This table gathers formation energy and minimum direct gap for 14 crystals that contain zinc. All of them came from PBE calculations run in Quantum ESPRESSO.

```
crystal            formation energy (eV/atom)  minimum direct gap (eV)
Mg5Zn3O8 (R3m)                          -2.11                     1.87
MgZn3S4 (R-3m)                          -0.73                     0.50
ZnSn5O6 (Cm)                            -1.22                     1.74
Zn4PbS5 (I-4m2)                         -0.69                     1.77
Zn3SO2 (Imm2)                           -1.15                     0.50
Zn4PTe2Br (Pmm2)                        -0.44                     0.88
BaSr7Zn4S12 (Pm)                        -1.68                     2.37
MgZn2Cd3O6 (Cm)                         -1.38                     0.37
MgZn2GeO4 (P-42m)                       -1.50                     1.22
Mg2Zn3Se2S3 (R3m)                       -0.98                     1.52
Ba2ZnBiSb (Ima2)                        -0.83                     0.46
CaZn2N2 (P-3m1)                         -0.37                     0.63
Zn3CdO4 (R3m)                           -1.27                     0.19
MgZn2Se3 (P3m1)                         -0.89                     1.39
```

Across these crystals, the minimum direct gap and the formation energy appeared to vary independently. For the 6 crystals that contain oxygen, the average formation energy was -1.44 eV/atom. The remaining crystals averaged -0.83 eV/atom. Among these crystals, CaZn2N2 had the highest formation energy, at -0.37 eV/atom, and Mg5Zn3O8 the lowest, at -2.11 eV/atom.